Mean nearest-neighbour distance and formation energy of crystals of two elements

Take 19 crystals of two elements. Their mean nearest-neighbour distance and formation energy were worked out with r2SCAN in VASP, and that is what the table shows. Keep in mind that the mean atomic mass is fixed by the formula and isn't calculated.

\begin{tabular}{lrrrr}
\hline
crystal & structure & mean nearest-neighbour distance (Å) & mean atomic mass (u) & formation energy (eV/atom) \\
\hline
YC6 & Pm-3m & 1.5388 & 23 & 2.0743 \\
SiO2 & Ama2 & 1.6113 & 20 & -3.0508 \\
TiN & Pm-3m & 2.0577 & 31 & -0.8614 \\
BiO2 & I4\_1/amd & 2.2191 & 80 & -1.0136 \\
CaP3 & C2/m & 2.3629 & 33 & -0.7476 \\
TiNi3 & P6\_3/mmc & 2.4893 & 56 & -0.4711 \\
TiGe & Pnma & 2.5709 & 60 & -0.6356 \\
Ga2Te3 & Cc & 2.6059 & 104 & -0.4022 \\
AlSb & P4\_2/mnm & 2.6635 & 74 & -0.1790 \\
NbCu & R-3m & 2.7373 & 78 & 0.2841 \\
W3Mo & Cmmm & 2.7417 & 162 & 0.0057 \\
LaIr3 & R-3m & 2.7508 & 179 & -0.6042 \\
ZrMo2 & cubic Laves & 2.8416 & 94 & -0.1400 \\
Cd3Sb2 & Pn-3m & 2.9284 & 116 & 0.0568 \\
AuSn & CsCl type & 3.0425 & 158 & 0.0670 \\
Li3La & Fm-3m & 3.2547 & 40 & 0.1874 \\
PbTe & NiAs type & 3.2883 & 167 & -0.4725 \\
CsSr4 & R-3m & 4.3320 & 97 & 0.0737 \\
Ba3Sr5 & I4/mmm & 4.3908 & 106 & 0.0138 \\
\hline
\end{tabular}

Of all the crystals here, the mean nearest-neighbour distance is largest for Ba3Sr5 (4.3908 Å) and smallest for YC6 (1.5388 Å). The mean atomic mass and the mean nearest-neighbour distance go the same way on the whole, in that the higher the one, the larger the other, as a rule rather than without fail. An exception is Ga2Te3: its mean atomic mass is higher than that of Li3La (104 u against 40 u), yet its mean nearest-neighbour distance is smaller (2.6059 Å against 3.2547 Å). For Ga2Te3 and Ba3Sr5 the mean atomic mass barely differs (104 u, 106 u), whereas the mean nearest-neighbour distance clearly does (2.6059 Å, 4.3908 Å).